The following table holds calculated values. It gives the band gap, volume per atom and formation energy for 8 crystals that contain cadmium. The calculations used MS2 in VASP 6.6.1. The formula of each crystal gives its mean atomic mass. No calculation is involved in that value.

| crystal | structure | band gap (eV) | volume per atom (Å³) | mean atomic mass (u) | formation energy (eV/atom) |
|---|---|---|---|---|---|
| CdS | wurtzite | 1.5 | 25.422 | 72.23 | −0.6191 |
| CsCdF3 | cubic perovskite | 3.6 | 18.093 | 60.46 | −2.4492 |
| CdHgSeS | Pmm2 | 0.2 | 27.322 | 106.01 | −0.3614 |
| CdS | rock salt | 0.7 | 20.211 | 72.23 | −0.5378 |
| Cd3Pd2 | P-3m1 | 0.0 | 19.389 | 110.01 | −0.2640 |
| CdAs2 | I4_122 | 0.6 | 24.926 | 87.42 | −0.0666 |
| CsCdBr3 | cubic perovskite | 1.2 | 34.060 | 97.01 | −1.3812 |
| Cd2Pt | antifluorite | 0.0 | 21.299 | 139.97 | −0.1376 |

The highest formation energy belongs to CdAs2. The lowest formation energy belongs to CsCdF3. In most cases, the crystal with the larger band gap has the lower formation energy. CdAs2 and Cd3Pd2 form an exception. CdAs2 has the larger band gap of the two, with 0.6 eV against 0.0 eV. Its formation energy, however, is higher, with −0.0666 eV/atom against −0.2640 eV/atom.